# Maximum atomic spin moment and gap between filled and empty levels across point defects in crystals that contain gallium

This table brings together 15 point defects in crystals that contain gallium and reports their maximum atomic spin moment and gap between filled and empty levels, which we compute with r2SCAN+D3(BJ)-ATM in the unnamed code. Before these calculations, the crystal structures had been relaxed with r2SCAN.

| crystal | crystal structure | defect | max. spin moment of an atom (μB) | gap between filled and empty levels (eV) |
|---|---|---|---|---|
| GaAlN2 | Cm | Al interstitial, cell of 37 atoms | 0.06 | 0.65 |
| GaInAsP | Pmm2 | As vacancy, cell of 31 atoms | 0.07 | 0.00 |
| ScAl2GaN4 | Pm | N vacancy (next to 1 Al, 2 Ga and 1 Sc), cell of 31 atoms | 0.09 | 0.42 |
| Al4GaP5 | Imm2 | P vacancy (next to 3 Al and 1 Ga), cell of 29 atoms | 0.09 | 0.17 |
| InGaZnO4 | R3m | Na-doped, cell of 49 atoms | 0.18 | 0.00 |
| Sr6AlGaN6 | P-6 | Si-doped, cell of 28 atoms | 0.20 | 0.00 |
| Al3GaIn2N6 | P3m1 | Ge-doped, cell of 36 atoms | 0.21 | 0.00 |
| Ga2TeSe2 | I4_1md | Ge-doped, cell of 40 atoms | 0.21 | 0.35 |
| ScGaO3 | Cm | Cd-doped, cell of 30 atoms | 0.23 | 0.00 |
| Mg2GaCuSe4 | I-42m | I-doped, cell of 40 atoms | 0.24 | 0.00 |
| AlGa3P2N2 | Cm | Al vacancy, cell of 31 atoms | 0.31 | 0.26 |
| Sc3GaO6 | R-3 | Sc vacancy (site 1 of 2), cell of 39 atoms | 0.31 | 0.00 |
| Sr6GaN5 | P6_3/mcm | C-doped, cell of 24 atoms | 0.42 | 0.61 |
| Sc2AlGaO6 | Cm | Sc vacancy (6-fold site), cell of 29 atoms | 0.73 | 0.63 |
| Al3GaO6 | Cm | Al vacancy (site 2 of 3), cell of 29 atoms | 0.74 | 0.56 |

Averaged over the 3 crystals that contain indium, the gap between filled and empty levels comes to 0.00 eV, compared with 0.30 eV for the rest. Knowing the maximum atomic spin moment of a crystal here tells little about its gap between filled and empty levels.